Calculated work function, mean nearest-neighbour distance and surface energy of films with (110) faces

In the table below are the work function, mean nearest-neighbour distance and surface energy of 18 films with (110) faces. These values were not taken from elsewhere but calculated by us with PBEsol in the unnamed plane-wave code.

```
crystal          crystal structure    film  work function (eV)  mean nearest-neighbour distance (Å)  surface energy (J/m²)
MoB4(110)                     Immm  15.2 Å                 5.2                                 1.84                  2.261
IrO2(110)                   rutile  12.6 Å                 6.0                                 1.95                  1.708
Ti2N(110)                 I4_1/amd  10.2 Å                 3.3                                 2.00                  3.027
NbC(110)                 rock salt   6.3 Å                 4.0                                 2.12                  3.399
Hf2TiC3(110)                I4/mmm   9.1 Å                 4.2                                 2.19                  1.874
BeNi(110)                CsCl type   9.1 Å                 5.2                                 2.21                  2.606
Al5Fe3(110)                 P4/mmm  10.4 Å                 4.6                                 2.44                  2.071
TiSiGe(110)                   F222   6.3 Å                 4.7                                 2.45                  1.851
WMoSi4(110)                   Imma   7.8 Å                 4.9                                 2.46                  2.801
TaNbSe8(110)                  P422  12.5 Å                 4.0                                 2.49                  0.170
MoSiGe(110)                   I4mm   4.6 Å                 4.3                                 2.51                  2.108
V8Au(110)                   I4/mmm   6.3 Å                 4.7                                 2.53                  3.311
TaAl5Rh4(110)               P4/mmm   6.2 Å                 4.7                                 2.54                  2.194
Hf2AlPt2Sb(110)              I-42d   4.4 Å                 4.2                                 2.57                  1.855
In4Ni(110)                    Ccce   5.4 Å                 4.2                                 2.58                  0.592
ScTaRu2(110)               Heusler   6.7 Å                 4.4                                 2.64                  2.622
W4Mo3(110)                  I4/mmm  11.1 Å                 4.7                                 2.66                  3.429
ScHfCu2(110)                P4/mmm   6.8 Å                 3.8                                 2.68                  1.682
```

As far as this table shows, the surface energy and the work function vary independently of each other. Among these crystals, W4Mo3(110) has the highest surface energy, at 3.429 J/m², while TaNbSe8(110) has the lowest, at 0.170 J/m².